The table below lists the maximum zone-centre phonon frequency without LO shift, density and minimum optical phonon frequency of 11 crystals of space group Immm, which I calculated with MACE-MPA-0 in MACE.

| crystal | max. phonon at Γ, no LO shift (cm⁻¹) | density (g/cm³) | min. optical phonon at Γ (cm⁻¹) |
|---|---|---|---|
| Pt2W | 156.2 | 20.563 | 86.82 |
| Ni5Pd2 | 235.1 | 9.774 | 78.21 |
| Ni2Cu3 | 236.7 | 8.879 | 98.56 |
| Co2Cu3 | 230.5 | 8.874 | 101.43 |
| GaIn2N3 | 502.9 | 7.914 | -156.54 |
| Zr2Nb3CN4 | 554.1 | 7.556 | -64.38 |
| TaAl2N3O | 955.4 | 5.629 | -343.52 |
| Si2GeSnO8 | 873.6 | 5.433 | 138.42 |
| Si3SnO8 | 909.8 | 4.976 | 26.96 |
| MgZn3F8 | 482.9 | 4.274 | 86.21 |
| LiC | 1764.3 | 1.347 | 259.94 |

Pt2W has the highest density in the table, at 20.563 g/cm³, and LiC the lowest density, at 1.347 g/cm³. In general, a higher density goes with a lower maximum zone-centre phonon frequency without LO shift in this set, with some exceptions. One exception is TaAl2N3O: its density is higher than that of MgZn3F8 (5.629 g/cm³ against 4.274 g/cm³), yet its maximum zone-centre phonon frequency without LO shift is higher (955.4 cm⁻¹ against 482.9 cm⁻¹). A negative value in this phonon table stands for an imaginary frequency. Where one appears, I take it to mean that the structure is not stable as given.